# Table of transverse speed of sound and shear modulus for crystals that contain selenium

The values of transverse speed of sound and shear modulus shown here for 13 crystals that contain selenium come from MACE-MPA-0 calculations carried out in MACE.

```
crystal               transverse speed of sound (km/s)  shear modulus (GPa)
Zn3Be3Te4Se2 (P1)                                2.401                 29.4
Ge3PbTeSe3 (P4/mmm)                              2.077                 27.2
Ba4Se3O (Pm-3m)                                  2.259                 24.9
Mg6TeSe3S2 (Pm)                                  2.403                 17.0
MgZnCdHgSe4 (Pm)                                 1.733                 16.1
Cs2Y2Hg2Se5S (Amm2)                              1.622                 14.3
GeSe (R3m)                                       1.671                 14.9
Sc2Se2S (P-6m2)                                  2.305                 19.4
Sn6SeS5 (P-3m1)                                  1.994                 20.5
ZrPbSeO2 (P4/mmm)                                2.565                 45.3
CdPb3Te2Se2 (P2_1/m)                             1.480                 16.8
Ag4TeSe5 (I4/m)                                  1.569                 17.4
NaGaSe2 (I-42d)                                  1.470                  8.2
```

Broadly speaking, crystals whose transverse speed of sound is higher mostly have a higher shear modulus too. One exception is Mg6TeSe3S2 against Ge3PbTeSe3: Mg6TeSe3S2 has the higher transverse speed of sound (2.403 km/s against 2.077 km/s), yet its shear modulus is lower, at 17.0 GPa compared with 27.2 GPa. In this set, NaGaSe2 has the lowest shear modulus, at 8.2 GPa, and ZrPbSeO2 the highest shear modulus, at 45.3 GPa. The 3 crystals that contain lead have a mean shear modulus of 29.8 GPa, compared with 18.2 GPa for the rest.